# Outward shift of the neighbours, maximum shift of a host atom and defect formation energy of point defects in crystals that contain nitrogen

The table holds 11 point defects in crystals that contain nitrogen with their outward shift of the neighbours, maximum shift of a host atom and defect formation energy, all calculated with SevenNet-l3i5 using SevenNet 0.13.0.

| crystal | crystal structure | defect | mean outward shift of neighbours (Å) | max. shift of a host atom (Å) | defect formation energy (eV) |
|---|---|---|---|---|---|
| Mg2SiGeN4 | Pc | Si vacancy, cell of 31 atoms | 0.246 | 0.397 | 11.3 |
| YSc3AlN5 | R3m | N vacancy (site 5 of 5), cell of 29 atoms | 0.145 | 0.164 | 3.3 |
| Hf4Al2CN | P-3m1 | Hf vacancy (next to 3 C), cell of 31 atoms | 0.128 | 0.129 | 4.6 |
| Sc5Al3N8 | P-6m2 | N vacancy (site 2 of 5), cell of 47 atoms | 0.070 | 0.244 | 3.2 |
| Al2InN3 | P3m1 | In vacancy (site 2 of 2), cell of 35 atoms | 0.043 | 0.304 | 4.9 |
| Ge2SnN4 | P2_1/m | Sn vacancy, cell of 27 atoms | 0.041 | 0.495 | 8.0 |
| Al6C3N2 | R-3m | N vacancy, cell of 32 atoms | 0.027 | 0.276 | 4.1 |
| Zr2Hf2CN3 | P-3m1 | N-on-C antisite, cell of 32 atoms | 0.006 | 0.018 | -1.9 |
| HfMoN2 | P-6m2 | N vacancy, cell of 35 atoms | -0.053 | 0.114 | 2.3 |
| ScAlIn3N5 | R3m | N vacancy (site 2 of 5), cell of 29 atoms | -0.114 | 0.153 | 1.7 |
| AlIn5N6 | P3m1 | Al-on-In antisite (site 4 of 5), cell of 36 atoms | -0.228 | 0.256 | -2.8 |

The maximum shift of a host atom runs from 0.018 Å for the N-on-C antisite in Zr2Hf2CN3 up to 0.495 Å for the Sn vacancy in Ge2SnN4. On the whole the maximum shift of a host atom goes up with the defect formation energy, with some exceptions. I note the Hf vacancy in Hf4Al2CN as an exception. Against the Al-on-In antisite in AlIn5N6, it has the higher defect formation energy (4.6 eV against -2.8 eV), while its maximum shift of a host atom is smaller (0.129 Å against 0.256 Å). Mean maximum shift of a host atom: 0.087 Å over the 3 crystals that contain hafnium, 0.286 Å over all others.